Listed below are 6 films that contain barium together with their density of states near the Fermi level, surface energy and mean nearest-neighbour distance. Each value is the result of a PBEsol calculation performed in Quantum ESPRESSO.

```json
[
  {"crystal": "Ba2Ca5(100)", "crystal structure": "C2/m", "film": "13.1 Å", "DOS within 0.2 eV of the Fermi level (states/eV per atom)": 1.535, "surface energy (J/m²)": 0.475, "mean nearest-neighbour distance (Å)": 3.816},
  {"crystal": "BaRh2As2(101)", "crystal structure": "I4/mmm", "film": "11.5 Å", "DOS within 0.2 eV of the Fermi level (states/eV per atom)": 0.515, "surface energy (J/m²)": 0.956, "mean nearest-neighbour distance (Å)": 2.572},
  {"crystal": "BaHfO2(11-20)", "crystal structure": "R3m", "film": "7.3 Å", "DOS within 0.2 eV of the Fermi level (states/eV per atom)": 0.671, "surface energy (J/m²)": 0.162, "mean nearest-neighbour distance (Å)": 2.110},
  {"crystal": "BaTl2(11-20)", "crystal structure": "P6_3/mmc", "film": "10.5 Å", "DOS within 0.2 eV of the Fermi level (states/eV per atom)": 0.778, "surface energy (J/m²)": 0.648, "mean nearest-neighbour distance (Å)": 3.269},
  {"crystal": "Ba2TiNbS6(10-10)", "crystal structure": "P-3m1", "film": "17.5 Å", "DOS within 0.2 eV of the Fermi level (states/eV per atom)": 0.108, "surface energy (J/m²)": 0.293, "mean nearest-neighbour distance (Å)": 2.568},
  {"crystal": "BaCa(110)", "crystal structure": "CsCl type", "film": "13.1 Å", "DOS within 0.2 eV of the Fermi level (states/eV per atom)": 1.680, "surface energy (J/m²)": 0.408, "mean nearest-neighbour distance (Å)": 3.904}
]
```

In general, the density of states near the Fermi level is higher where the mean nearest-neighbour distance is larger, with some exceptions. Not every pair follows the trend, however. BaRh2As2(101) has a larger mean nearest-neighbour distance than BaHfO2(11-20), with 2.572 Å compared with 2.110 Å, but its density of states near the Fermi level of 0.515 states/eV per atom is lower than the 0.671 states/eV per atom of BaHfO2(11-20).